This table holds calculated values of the density and mean nearest-neighbour distance for 10 crystals that contain tellurium, obtained with LDA in VASP. The formula fixes the mean atomic mass, so this column does not depend on the calculations.

```json
[
  {"crystal": "HfTe2", "structure": "Fd-3m", "mean atomic mass (u)": 144.6, "density (g/cm³)": 8.363, "mean nearest-neighbour distance (Å)": 2.85},
  {"crystal": "MgHg4Te5", "structure": "Imm2", "mean atomic mass (u)": 146.5, "density (g/cm³)": 7.282, "mean nearest-neighbour distance (Å)": 2.78},
  {"crystal": "ZnTe", "structure": "rock salt", "mean atomic mass (u)": 96.5, "density (g/cm³)": 7.255, "mean nearest-neighbour distance (Å)": 2.81},
  {"crystal": "HgPbTeS", "structure": "R3m", "mean atomic mass (u)": 141.9, "density (g/cm³)": 7.246, "mean nearest-neighbour distance (Å)": 2.73},
  {"crystal": "CoAs6Te2", "structure": "P-62m", "mean atomic mass (u)": 84.9, "density (g/cm³)": 6.948, "mean nearest-neighbour distance (Å)": 2.61},
  {"crystal": "GaAgTe2", "structure": "P3m1", "mean atomic mass (u)": 108.2, "density (g/cm³)": 6.087, "mean nearest-neighbour distance (Å)": 2.61},
  {"crystal": "GeSnTe4", "structure": "I-4", "mean atomic mass (u)": 117.0, "density (g/cm³)": 5.979, "mean nearest-neighbour distance (Å)": 2.64},
  {"crystal": "In4Te2SeS", "structure": "P3m1", "mean atomic mass (u)": 103.2, "density (g/cm³)": 5.707, "mean nearest-neighbour distance (Å)": 2.69},
  {"crystal": "Zn5CdTe2Se3S", "structure": "Cm", "mean atomic mass (u)": 80.3, "density (g/cm³)": 5.602, "mean nearest-neighbour distance (Å)": 2.43},
  {"crystal": "Zn2TeS", "structure": "P3m1", "mean atomic mass (u)": 72.6, "density (g/cm³)": 5.298, "mean nearest-neighbour distance (Å)": 2.38}
]
```

HfTe2 has the largest mean nearest-neighbour distance in the table, 2.85 Å, and Zn2TeS has the smallest, 2.38 Å. The table shows a general tendency for the mean nearest-neighbour distance to increase along with the density, although not in every case. Compared with In4Te2SeS, CoAs6Te2 has a higher density, 6.948 g/cm³ against 5.707 g/cm³, but a mean nearest-neighbour distance that is smaller, 2.61 Å against 2.69 Å. Measured volumes are usually slightly larger than those from LDA, so its densities run slightly high. Not every crystal here is known to exist outside of calculations, and this kind of calculation cannot settle whether it can be made.